# Computed maximum zone-centre phonon frequency without LO shift, formation energy, volume per atom and minimum optical phonon frequency for crystals that contain strontium

These are calculated values, not measured ones: maximum zone-centre phonon frequency without LO shift, formation energy, volume per atom and minimum optical phonon frequency for 11 crystals that contain strontium, computed with MACE-MPA-0 using MACE 0.3.16.

| crystal | max. phonon at Γ, no LO shift (cm⁻¹) | formation energy (eV/atom) | volume per atom (Å³) | min. optical phonon at Γ (cm⁻¹) |
|---|---|---|---|---|
| SrLi3AuSb2 (R3m) | 368.03 | -0.719 | 22.395 | 34.0 |
| SrLi2Nb2Se7 (I4/mmm) | 301.19 | -0.908 | 23.138 | -102.9 |
| SrRuSO2 (P4/mmm) | 447.22 | -1.313 | 16.150 | -179.9 |
| SrCaPt3O8 (R3m) | 559.72 | -1.514 | 14.122 | 119.0 |
| Sr2RuPbO6 (I4/m) | 469.84 | -1.881 | 14.494 | -110.4 |
| Sr2LaBiO6 (P4/mmm) | 573.38 | -2.288 | 17.450 | -144.1 |
| SrCaGaSbO6 (I-4) | 730.23 | -2.368 | 12.354 | -106.9 |
| SrSc2SnO6 (R3) | 637.15 | -2.971 | 13.372 | 116.2 |
| Sr2LaNbO6 (Pmm2) | 711.23 | -3.045 | 18.020 | -86.2 |
| SrZrAl2O6 (I-42m) | 730.93 | -3.137 | 10.464 | -240.1 |
| SrCaZr2O6 (I-42m) | 771.89 | -3.370 | 14.018 | -134.9 |

The volume per atom and the maximum zone-centre phonon frequency without LO shift tend to move in opposite directions in this table. Sr2LaNbO6 has a larger volume per atom than SrCaPt3O8 (18.020 Å³ vs. 14.122 Å³), yet the maximum zone-centre phonon frequency without LO shift of Sr2LaNbO6 is higher: 711.23 cm⁻¹ vs. 559.72 cm⁻¹.

The trend also fails for Sr2LaBiO6 and Sr2RuPbO6. For Sr2LaBiO6 the volume per atom is 17.450 Å³, against 14.494 Å³ for Sr2RuPbO6, so its volume per atom is larger. Its maximum zone-centre phonon frequency without LO shift, however, is higher: 573.38 cm⁻¹ compared with 469.84 cm⁻¹. A close match in volume per atom does not mean a close maximum zone-centre phonon frequency without LO shift. SrCaPt3O8 and SrCaZr2O6 have 14.122 Å³ and 14.018 Å³, but 559.72 cm⁻¹ and 771.89 cm⁻¹. The volume per atom ranges from 10.464 Å³ for SrZrAl2O6 up to 23.138 Å³ for SrLi2Nb2Se7. The table lists imaginary phonon frequencies as negative numbers. If one appears, the structure in this form is not stable. Keep in mind that these calculations say nothing about whether each crystal can be made. Some of them exist only on paper.